We consider here 11 crystals of space group Pnma, whose band gap on the k-point mesh and maximum atomic spin moment were computed with r2SCAN in VASP and are listed in the table that follows. Structural relaxation had been carried out in advance with PBE+U. Zero stands for any gap under 0.1 eV. The mean atomic mass is not a result of the calculations but follows directly from the chemical formula.

```json
[
  {"crystal": "MnZnGeO4", "gap on the k-point mesh (eV)": 1.00, "max. spin moment of an atom (μB)": 4.57, "mean atomic mass (u)": 37},
  {"crystal": "CdFeBO4", "gap on the k-point mesh (eV)": 1.40, "max. spin moment of an atom (μB)": 4.10, "mean atomic mass (u)": 35},
  {"crystal": "KNa2MnO3", "gap on the k-point mesh (eV)": 0.49, "max. spin moment of an atom (μB)": 3.66, "mean atomic mass (u)": 27},
  {"crystal": "CoNiCuO4", "gap on the k-point mesh (eV)": 0.00, "max. spin moment of an atom (μB)": 2.91, "mean atomic mass (u)": 35},
  {"crystal": "KLi2CrO3", "gap on the k-point mesh (eV)": 0.42, "max. spin moment of an atom (μB)": 2.88, "mean atomic mass (u)": 22},
  {"crystal": "CrTlO3", "gap on the k-point mesh (eV)": 0.31, "max. spin moment of an atom (μB)": 2.83, "mean atomic mass (u)": 61},
  {"crystal": "NaCoF3", "gap on the k-point mesh (eV)": 1.88, "max. spin moment of an atom (μB)": 2.74, "mean atomic mass (u)": 28},
  {"crystal": "CrAsO4F", "gap on the k-point mesh (eV)": 0.21, "max. spin moment of an atom (μB)": 2.10, "mean atomic mass (u)": 30},
  {"crystal": "LiVSeO4", "gap on the k-point mesh (eV)": 0.00, "max. spin moment of an atom (μB)": 1.91, "mean atomic mass (u)": 29},
  {"crystal": "TlNiO3", "gap on the k-point mesh (eV)": 0.00, "max. spin moment of an atom (μB)": 1.03, "mean atomic mass (u)": 62},
  {"crystal": "VCdAgO4", "gap on the k-point mesh (eV)": 2.26, "max. spin moment of an atom (μB)": 0.00, "mean atomic mass (u)": 48}
]
```

No evident connection between the band gap on the k-point mesh and the maximum atomic spin moment emerges from these values.